# Values of effective hole mass, minimum direct gap and effective electron mass obtained for crystals of three elements

The following table contains the effective hole mass, minimum direct gap and effective electron mass of 15 crystals of three elements. These values were obtained by calculation with PBE+D3(BJ), run in GPAW. Relaxation of the crystal structures had been carried out beforehand with PBE.

| crystal | structure | hole mass (mₑ) | minimum direct gap (eV) | electron mass (mₑ) |
|---|---|---|---|---|
| AlGa3O6 | R3 | 1.535 | 3.178 | 0.258 |
| Li3PS4 | I-42m | 1.429 | 2.789 | 1.152 |
| Si3GeO8 | C2/m | 1.313 | 3.554 | 0.418 |
| Au2BrCl | I4_1md | 1.026 | 2.009 | 0.781 |
| PbGeO3 | R32 | 0.795 | 0.966 | 0.578 |
| AlGaS3 | R-3 | 0.645 | 1.529 | 0.132 |
| Li4CdP2 | R-3m | 0.641 | 1.378 | 0.541 |
| MgZn3S4 | Cm | 0.522 | 2.250 | 0.191 |
| Mg4Te3Se | P3m1 | 0.518 | 1.972 | 0.203 |
| Lu2CdS4 | spinel | 0.445 | 1.125 | 0.217 |
| LiGaC | P6_3/mmc | 0.331 | 1.521 | 0.266 |
| MgZn3Se4 | Cm | 0.327 | 1.399 | 0.115 |
| Ga8SbP7 | Cm | 0.197 | 0.464 | 0.097 |
| Ga3In2P5 | Imm2 | 0.181 | 0.919 | 0.075 |
| AlIn5P6 | P3m1 | 0.181 | 0.766 | 0.071 |

The largest minimum direct gap in the table was that of Si3GeO8 (3.554 eV), and the smallest was that of Ga8SbP7 (0.464 eV). A larger effective hole mass was usually found in the crystals whose minimum direct gap was larger.

Compared with PbGeO3, Mg4Te3Se had a larger minimum direct gap, 1.972 eV against 0.966 eV, and yet a smaller effective hole mass, 0.518 mₑ against 0.795 mₑ, contrary to the tendency. For the 3 crystals in the table that contain oxygen, the minimum direct gap averaged 2.566 eV. The remaining crystals averaged 1.510 eV.